# Crystals that contain nitrogen: densities of states near the Fermi level

Below you will find 12 crystals that contain nitrogen. Their densities of states near the Fermi level were computed with WC in FLEUR. All structures used here were first relaxed with PBE. Unlike the other columns, the mean atomic mass is taken from the formula and not from the calculations.

\begin{tabular}{lrrr}
\hline
crystal & structure & mean atomic mass (u) & DOS within 0.2 eV of the Fermi level (states/eV per atom) \\
\hline
TaMoN & P4/nmm & 96.97 & 0.26 \\
ZrHf2CN2 & I4/mmm & 81.37 & 0.25 \\
ZrWN2 & P-6m2 & 75.77 & 0.15 \\
Hf3Ti2CN4 & R3m & 69.92 & 0.34 \\
GaInAsN & R3m & 68.37 & 0.11 \\
HfTiN2 & Pmmn & 63.59 & 0.37 \\
Zr2HfVN4 & P4mm & 58.49 & 0.51 \\
ZrHfTi2N4 & R3m & 52.68 & 0.35 \\
Ni3N & P6\_322 & 47.52 & 0.60 \\
Zr3VCN3 & Amm2 & 47.33 & 0.40 \\
AlMoN2 & P3m1 & 37.74 & 0.76 \\
Mg6Zn2BN & P4/mmm & 30.14 & 0.42 \\
\hline
\end{tabular}

AlMoN2 comes out on top in density of states near the Fermi level, at 0.76 states/eV per atom, while GaInAsN sits at the bottom with 0.11 states/eV per atom. If you compare pairs of crystals, the one with the higher mean atomic mass mostly has the lower density of states near the Fermi level. An example that breaks the pattern: TaMoN (mean atomic mass 96.97 u, density of states near the Fermi level 0.26 states/eV per atom) and GaInAsN (mean atomic mass 68.37 u, density of states near the Fermi level 0.11 states/eV per atom). Although the mean atomic mass of TaMoN is higher, its density of states near the Fermi level is higher.

These results say nothing about whether each crystal can be made. A few of them exist only on paper.